Point defects in crystals that contain zinc, calculated maximum gap near the Fermi level, change in volume per atom and distance to the site's neighbours

The table lists the maximum gap near the Fermi level, change in volume per atom and distance to the site's neighbours of 7 point defects in crystals that contain zinc, calculated with PBEsol in the unnamed code.

```
crystal,crystal structure,defect,max. gap near the Fermi level (eV),change in volume (%),mean distance to neighbours (Å)
Mg3ZnO4,Pm-3m,"Ga-doped, cell of 32 atoms",1.8,2.1,2.0964
Zn3CdTe4,Pm,8.33% Al,0.9,1.2,2.6647
Mg3Zn2CdO6,P31m,"Ga-doped, cell of 36 atoms",1.2,0.5,1.8729
ZnSiN2,I-42d,"Mg-doped, cell of 40 atoms",3.2,0.4,2.0547
MgZn2Hg2Te5,I-4m2,"Al-doped, cell of 50 atoms",0.2,0.3,2.6568
ZnCd4Te4Se,I-4m2,"Al-doped, cell of 50 atoms",0.6,0.0,2.6509
Mg5ZnO6,Amm2,10% Li,2.6,-1.1,2.0810
```

The largest distance to the site's neighbours belongs to Zn3CdTe4 with 8.33% Al, at 2.6647 Å. The smallest belongs to Ga-doped Mg3Zn2CdO6, at 1.8729 Å. Maximum gap near the Fermi level and distance to the site's neighbours mostly run opposite: a larger maximum gap near the Fermi level usually means a smaller distance to the site's neighbours.

Mg5ZnO6 with 10% Li and Ga-doped Mg3Zn2CdO6 go against this. Mg5ZnO6 with 10% Li has the larger maximum gap near the Fermi level (2.6 eV against 1.2 eV), yet its distance to the site's neighbours is larger: 2.0810 Å against 1.8729 Å. Mean distance to the site's neighbours: 2.6575 Å for the 3 crystals that contain tellurium, 2.0263 Å for the rest.